# Table of volume per atom and density of states at the Fermi level for crystals of space group P6/mmm

I ran PBEsol calculations in GPAW for 6 crystals of space group P6/mmm. The table gives their volume per atom and density of states at the Fermi level. Unlike the other columns, the mean atomic mass is fixed by the formula.

| crystal | mean atomic mass (u) | volume per atom (Å³) | DOS at the Fermi level (states/eV per atom) |
|---|---|---|---|
| MoSi2 | 51 | 13.69 | 0.525 |
| TaSi2 | 79 | 14.48 | 0.404 |
| LiGa2 | 49 | 16.67 | 0.339 |
| SrAg5 | 104 | 20.85 | 0.425 |
| RbAu5 | 178 | 21.61 | 0.234 |
| LaGa2 | 93 | 23.28 | 0.518 |

Crystals with a higher mean atomic mass mostly have a larger volume per atom as well. It is a tendency, not a strict rule. MoSi2 and LiGa2 go against this. MoSi2 has the higher mean atomic mass, 51 u against 49 u. Yet its volume per atom is smaller, 13.69 Å³ against 16.67 Å³.